## Single layers: ionisation energy, electron affinity and band gap

In this exercise we look at 12 single layers. For each one, the ionisation energy, electron affinity and band gap were calculated with PBE+D3, using VASP 6.6.1. A relaxation with PBE+D3(BJ) provided the crystal structures for these calculations.

| crystal | ionisation energy (eV) | electron affinity (eV) | band gap (eV) |
|---|---|---|---|
| GaTe | 5.320 | 3.796 | 1.524 |
| CaMg2I6 | 6.396 | 2.774 | 3.623 |
| LiInI2Br2 | 6.673 | 4.956 | 1.717 |
| MgZnBr4 | 7.121 | 3.606 | 3.516 |
| Bi4BrCl3O4 | 7.368 | 4.691 | 2.677 |
| SnO | 5.415 | 2.381 | 3.035 |
| Bi2Te2Se | 5.351 | 4.442 | 0.909 |
| GeSnSe4 | 5.717 | 5.482 | 0.235 |
| Li3AlGa2S6 | 6.970 | 4.205 | 2.765 |
| Tl2O | 4.742 | 3.776 | 0.965 |
| CdGeI6 | 6.052 | 5.694 | 0.358 |
| Mg2ZnCl6 | 7.901 | 3.062 | 4.839 |

Of all the crystals listed, Mg2ZnCl6 has the largest band gap, 4.839 eV, while GeSnSe4 has the smallest, 0.235 eV. Comparing the columns, crystals with a larger electron affinity mostly have a smaller band gap.

Compare Bi4BrCl3O4 and Tl2O. Bi4BrCl3O4 has the larger electron affinity, 4.691 eV against 3.776 eV. But its band gap, 2.677 eV, is larger than the 0.965 eV of Tl2O. Among the crystals, 3 contain magnesium. Their band gap averages 3.993 eV, and that of the other crystals averages 1.576 eV.